**Work function and density of states near the Fermi level of films with (100) faces**

Below are 10 films with (100) faces. For each one the table gives the work function and density of states near the Fermi level, as calculated with PBE in CP2K. Before these calculations, the crystal structures were relaxed with PBEsol.

```
crystal          crystal structure                    film  work function (eV)  DOS within 0.2 eV of the Fermi level (states/eV per atom)
TlCu2Se2(100)               I4/mmm                   7.6 Å                 5.0                                                       0.53
PdPtSi2(100)                Pmn2_1                   3.6 Å                 4.9                                                       0.63
GaPt2Sb(100)                Pmn2_1                   7.6 Å                 4.6                                                       0.39
Al2Cu3(100)                   C2/m                   7.1 Å                 4.6                                                       0.35
CoAg2Sn(100)                P4/nmm                   6.1 Å                 4.3                                                       0.88
YGa3Pt(100)                  I-4m2                   4.1 Å                 4.2                                                       0.72
TaWMo(100)                    Fmm2                   4.8 Å                 4.0                                                       1.39
ZrTi2Si6(100)                    –  7 Å, Zr at the surface                 3.6                                                       0.64
MgNi2P(100)                   Pnma                   9.6 Å                 3.5                                                       0.41
Zr2Hf3TiN6(100)               C2/m                   9.5 Å                 3.0                                                       0.43
```

At the top end of the work function range sits TlCu2Se2(100) with 5.0 eV, and at the bottom end sits Zr2Hf3TiN6(100) with 3.0 eV. Knowing the density of states near the Fermi level of a crystal in this set tells you little about its work function. The 3 crystals that contain platinum have a mean work function of 4.6 eV. The rest average 4.0 eV.